Point defects in crystals that contain aluminium: maximum gap near the Fermi level and maximum atomic spin moment

Listed below are maximum gap near the Fermi level and maximum atomic spin moment of 6 point defects in crystals that contain aluminium. All values were calculated with optB88-vdW using SIESTA. Before these calculations, all structures had been relaxed with r2SCAN.

```json
[
  {"crystal": "Al5GaN6", "crystal structure": "R3", "defect": "4.17% C", "max. gap near the Fermi level (eV)": 3.26, "max. spin moment of an atom (μB)": 0.4},
  {"crystal": "AlIn3O6", "crystal structure": "R3", "defect": "Cd-doped, cell of 40 atoms", "max. gap near the Fermi level (eV)": 1.67, "max. spin moment of an atom (μB)": 0.1},
  {"crystal": "AlGa4InP6", "crystal structure": "P3m1", "defect": "Ti-doped, cell of 36 atoms", "max. gap near the Fermi level (eV)": 0.46, "max. spin moment of an atom (μB)": 0.8},
  {"crystal": "YAlO3", "crystal structure": "Pnma", "defect": "Sn-doped, cell of 40 atoms", "max. gap near the Fermi level (eV)": 3.80, "max. spin moment of an atom (μB)": 0.3},
  {"crystal": "YAlGa4N6", "crystal structure": "Cm", "defect": "Ga vacancy (site 2 of 2), cell of 35 atoms", "max. gap near the Fermi level (eV)": 1.51, "max. spin moment of an atom (μB)": 0.6},
  {"crystal": "ZnAl2O4", "crystal structure": "spinel", "defect": "Se-doped, cell of 56 atoms", "max. gap near the Fermi level (eV)": 2.75, "max. spin moment of an atom (μB)": 0.5}
]
```

Crystals with a larger maximum atomic spin moment mostly have a smaller maximum gap near the Fermi level. Al5GaN6 with 4.17% C and Cd-doped AlIn3O6 go against this tendency. The maximum atomic spin moment of Al5GaN6 with 4.17% C is 0.4 μB and that of Cd-doped AlIn3O6 is 0.1 μB, but the maximum gap near the Fermi level of Al5GaN6 with 4.17% C, 3.26 eV, is larger than that of Cd-doped AlIn3O6, 1.67 eV. Of all entries, Ti-doped AlGa4InP6 has the largest maximum atomic spin moment (0.8 μB) and Cd-doped AlIn3O6 the smallest (0.1 μB). The 3 crystals that contain oxygen have a mean maximum atomic spin moment of 0.3 μB, the others one of 0.6 μB.